For 9 crystals of space group I-4, the minimum direct gaps given here were computed with G0W0@PBE, using VASP 6.6.1. All structures were first relaxed with r2SCAN, and the properties were then calculated on those geometries. Mean atomic masses are listed for reference. They follow from the formulas rather than from the calculations.

| crystal | mean atomic mass (u) | minimum direct gap (eV) |
|---|---|---|
| BPO4 | 17.6 | 10.849 |
| AlPO4 | 20.3 | 9.059 |
| BAsO4 | 25.0 | 8.156 |
| Si4Ge5Sn | 59.4 | 1.557 |
| Ga2HgS4 | 66.9 | 2.632 |
| AlGa4As5 | 68.0 | 1.559 |
| Ga4InAs5 | 76.8 | 0.959 |
| Ga2HgSe4 | 93.7 | 1.778 |
| Ga2HgTe4 | 121.5 | 1.388 |

- The minimum direct gap ranges from 0.959 eV for Ga4InAs5 to 10.849 eV for BPO4.
- On the whole, the mean atomic mass runs against the minimum direct gap. Where the minimum direct gap is larger, the mean atomic mass is usually lower.
- Compare Ga2HgSe4 with Si4Ge5Sn. The former has the larger minimum direct gap, 1.778 eV against 1.557 eV, but its mean atomic mass is higher, 93.7 u against 59.4 u.
- Separating out the 3 crystals that contain oxygen gives a mean minimum direct gap of 9.355 eV for that group and 1.645 eV for the remainder.
- Replacing one element by the next one down its group lowers the minimum direct gap at every step: Ga2HgS4 2.632 eV, Ga2HgSe4 1.778 eV, Ga2HgTe4 1.388 eV.